### Calculated substitution energy and maximum gap near the Fermi level of point defects in crystals that contain magnesium

The table below gives the substitution energy and maximum gap near the Fermi level of 10 point defects in crystals that contain magnesium, all calculated with PBEsol in the unnamed plane-wave code.

\begin{tabular}{lrrrr}
\hline
crystal & crystal structure & defect & substitution energy (eV) & max. gap near the Fermi level (eV) \\
\hline
MgMn4O6 & P-1 & Cr-doped, cell of 33 atoms & -0.2 & 0.39 \\
MgSnO2 & P2\_1/m & Ga-doped, cell of 32 atoms & 0.7 & 0.52 \\
MgZn3TeS3 & P3m1 & I-doped, cell of 32 atoms & 0.8 & 0.73 \\
MgZn3O4 & Cm & F-doped, −2.4\% biaxial strain in the (11-20) plane, cell of 32 atoms & 0.3 & 0.88 \\
MgSiP2 & I-42d & In-doped, cell of 40 atoms & 1.6 & 1.15 \\
MgZn2O3 & Pmm2 & Y-doped, cell of 48 atoms & -0.9 & 1.18 \\
MgCdSeS & Pmm2 & N-doped, cell of 32 atoms & 3.5 & 1.45 \\
Ca3LiMgB3N6 & R-3m & C-doped, cell of 28 atoms & 4.3 & 1.51 \\
MgSe & wurtzite & I-doped, cell of 72 atoms & 1.9 & 2.45 \\
MgSiN2 & Pna2\_1 & B-doped, cell of 32 atoms & 3.6 & 3.82 \\
\hline
\end{tabular}

The maximum gap near the Fermi level is largest for B-doped MgSiN2, at 3.82 eV, and smallest for Cr-doped MgMn4O6, at 0.39 eV. If you compare two crystals, the one with the larger maximum gap near the Fermi level usually has the higher substitution energy as well. There are exceptions, such as Y-doped MgZn2O3 compared with Ga-doped MgSnO2. The maximum gap near the Fermi level is larger for Y-doped MgZn2O3, at 1.18 eV rather than 0.52 eV, and yet the substitution energy is lower, at -0.9 eV rather than 0.7 eV.

Each defect is neutral, and its energy is taken relative to the pure elements for the atoms exchanged.